The table below lists the formation energy, density and volume per atom of 19 crystals of four elements, all calculated with PET-OMat-S+D3(BJ) in UPET.

```
crystal      structure  formation energy (eV/atom)  density (g/cm³)  volume per atom (Å³)
Cd2HgTe2Se        P3m1                       -0.30            6.403                 32.83
WMo3Se2S6           Cm                       -0.91            6.295                 18.07
AlGa3In4N8          Pm                       -0.38            6.251                 13.41
YAlIn2N4          Ama2                       -0.75            5.645                 14.76
Sc6GaIn2N9       P-31m                       -1.38            5.635                 11.38
GaIn5Te3Se3         Cm                       -0.38            5.560                 31.45
GeSn2C3N8           Pm                        0.58            5.445                  9.98
In4SbAs2P         Aem2                       -0.12            5.395                 29.31
YSc2GaN4         I-4m2                       -1.47            5.350                 11.82
Zn4Te2SeS        P-42m                       -0.54            5.319                 24.50
Sb4S4I3Br           Pm                       -0.57            5.274                 28.23
SbAsS2I2        P2_1/m                       -0.45            5.104                 27.91
AlGaIn2As4       P-42m                       -0.24            5.081                 25.57
Rb2Au2I3Cl3         P1                       -1.08            5.026                 34.75
AlGa2InSe4        P3m1                       -0.55            4.832                 25.65
Cs6ZnSnSe6          Cm                       -1.04            4.288                 40.25
CsRbSn2I6       P4/mmm                       -1.19            4.265                 47.39
Mg2ZnSi3N6          Cm                       -0.89            3.664                 10.66
Al2GaP2N          P3m1                       -0.48            3.292                 16.78
```

Of the crystals in the table, GeSn2C3N8 has the highest formation energy (0.58 eV/atom) and YSc2GaN4 the lowest formation energy (-1.47 eV/atom). If you sort the crystals by formation energy, the density jumps around without any clear trend. Averaged over the 3 crystals that contain arsenic, the formation energy is -0.27 eV/atom. For the remaining crystals the mean is -0.71 eV/atom.